What we had here were 9 selenium-doped crystals that contain sulfur, and for each of them we calculated the change in volume per atom and gap between filled and empty levels with rVV10, using the unnamed code.

| crystal | crystal structure | defect | change in volume (%) | gap between filled and empty levels (eV) |
|---|---|---|---|---|
| Sn2Sb2Te4S | P-3m1 | Se-doped, cell of 36 atoms | -0.891 | 0.1 |
| HfS2 | CdI2 type | Se-doped, cell of 27 atoms | 0.909 | 1.0 |
| Mo4Te5S3 | Cm | Se-doped, cell of 24 atoms | 0.803 | 0.5 |
| SnS2 | CdI2 type | Se-doped, cell of 27 atoms | -0.818 | 1.1 |
| WMoS4 | Cm | Se-doped, cell of 36 atoms | 0.717 | 0.9 |
| InSbS | C2/m | Se-doped, cell of 36 atoms | 0.499 | 0.6 |
| Zn2In2S5 | R3m | Se-doped, cell of 36 atoms | 0.703 | 0.0 |
| SiS2 | CdI2 type | Se-doped, cell of 54 atoms | 0.604 | 1.2 |
| As2S3 | C2/m | Se-doped, cell of 30 atoms | 1.082 | 0.0 |

Here change in volume per atom did not follow gap between filled and empty levels in either direction in any clear way.